Computed mean nearest-neighbour distance and density of states near the Fermi level for a set of crystals of three elements

Listed in the table are the mean nearest-neighbour distance and density of states near the Fermi level of 6 crystals of three elements, computed with SOGGA using the VASP 6.6.1 code. The mean atomic mass, by contrast, is not a result of the calculations. It can be found from the formula.

```json
[
  {"crystal": "ScHfSb (P4/nmm)", "mean nearest-neighbour distance (Å)": 2.91, "DOS within 0.2 eV of the Fermi level (states/eV per atom)": 0.83, "mean atomic mass (u)": 115.07},
  {"crystal": "V2Ir3Ru3 (R-3m)", "mean nearest-neighbour distance (Å)": 2.66, "DOS within 0.2 eV of the Fermi level (states/eV per atom)": 0.76, "mean atomic mass (u)": 122.72},
  {"crystal": "Al4GaIr5 (P4/mmm)", "mean nearest-neighbour distance (Å)": 2.59, "DOS within 0.2 eV of the Fermi level (states/eV per atom)": 0.34, "mean atomic mass (u)": 113.88},
  {"crystal": "NbCu6Mo (P4/mmm)", "mean nearest-neighbour distance (Å)": 2.53, "DOS within 0.2 eV of the Fermi level (states/eV per atom)": 0.42, "mean atomic mass (u)": 71.27},
  {"crystal": "Al4GaCo5 (P4/mmm)", "mean nearest-neighbour distance (Å)": 2.44, "DOS within 0.2 eV of the Fermi level (states/eV per atom)": 0.50, "mean atomic mass (u)": 47.23},
  {"crystal": "CdHgO2 (P4/nmm)", "mean nearest-neighbour distance (Å)": 2.35, "DOS within 0.2 eV of the Fermi level (states/eV per atom)": 0.14, "mean atomic mass (u)": 86.25}
]
```

The density of states near the Fermi level is highest for ScHfSb (0.83 states/eV per atom) and lowest for CdHgO2 (0.14 states/eV per atom). The mean nearest-neighbour distance follows the density of states near the Fermi level fairly well here. In most pairs of crystals, the one with the higher density of states near the Fermi level also has the larger mean nearest-neighbour distance. Not every pair follows this pattern. Compare Al4GaCo5 and Al4GaIr5: Al4GaCo5 has the higher density of states near the Fermi level, 0.50 states/eV per atom to 0.34 states/eV per atom, and still its mean nearest-neighbour distance, 2.44 Å, is smaller than the 2.59 Å of Al4GaIr5.